**Table of elastic constant C11, bulk modulus and density of states near the Fermi level for crystals of two elements**

Calculations with PBE in SIESTA 5.4.2 gave the elastic constant C11, bulk modulus and density of states near the Fermi level listed here for 12 crystals of two elements.

| crystal | C11 (GPa) | bulk modulus (GPa) | DOS within 0.2 eV of the Fermi level (states/eV per atom) |
|---|---|---|---|
| NbC (rock salt) | 668.0 | 304 | 0.37 |
| MnPt3 (Cu3Au type) | 288.2 | 216 | 0.81 |
| CuO (P4_2/mmc) | 193.8 | 141 | 0.54 |
| MnZn3 (Cu3Au type) | 122.2 | 88 | 0.55 |
| ScAs (rock salt) | 193.8 | 87 | 0.13 |
| LiAu (CsCl type) | 82.9 | 69 | 0.24 |
| ScSb (rock salt) | 152.6 | 67 | 0.18 |
| AuBi2 (fluorite) | 88.7 | 65 | 0.28 |
| Si2Sn (P-3m1) | 123.8 | 64 | 0.27 |
| LaTe (rock salt) | 143.5 | 58 | 0.69 |
| Mg3Sn (Cu3Au type) | 81.7 | 45 | 0.40 |
| InCd3 (Cu3Au type) | 60.3 | 41 | 0.35 |

No clear relation between density of states near the Fermi level and bulk modulus showed up in this table.